The surface energy and mean nearest-neighbour distance of films with (10-10) faces

This table gives 10 films with (10-10) faces and their surface energy and mean nearest-neighbour distance. All values come from PET-OMAD-S calculations run in UPET.

\begin{tabular}{lrrrr}
\hline
crystal & crystal structure & film & surface energy (J/m²) & mean nearest-neighbour distance (Å) \\
\hline
MgTe(10-10) & P6\_422 & 10.3 Å & 0.4 & 2.74 \\
ZnS(10-10) & wurtzite & 6.6 Å & 0.4 & 2.24 \\
AuSn(10-10) & NiAs type & 11.3 Å & 0.7 & 2.79 \\
ZnO(10-10) & wurtzite & 5.6 Å & 0.9 & 1.87 \\
MgO(10-10) & P6\_3/mmc & 15.1 Å & 1.2 & 2.00 \\
VP(10-10) & NiAs type & 13.4 Å & 1.8 & 2.34 \\
Hf2S(10-10) & P6\_3/mmc & 11.7 Å & 2.0 & 2.55 \\
MgZrN2(10-10) & R-3m & 5.6 Å & 3.0 & 2.01 \\
Zr3CN2(10-10) & P-3m1 & 8.5 Å & 3.0 & 2.15 \\
TaCr2(10-10) & P6\_3/mmc & 12.6 Å & 3.2 & 2.49 \\
\hline
\end{tabular}

The mean nearest-neighbour distance does not follow the surface energy in any clear way here.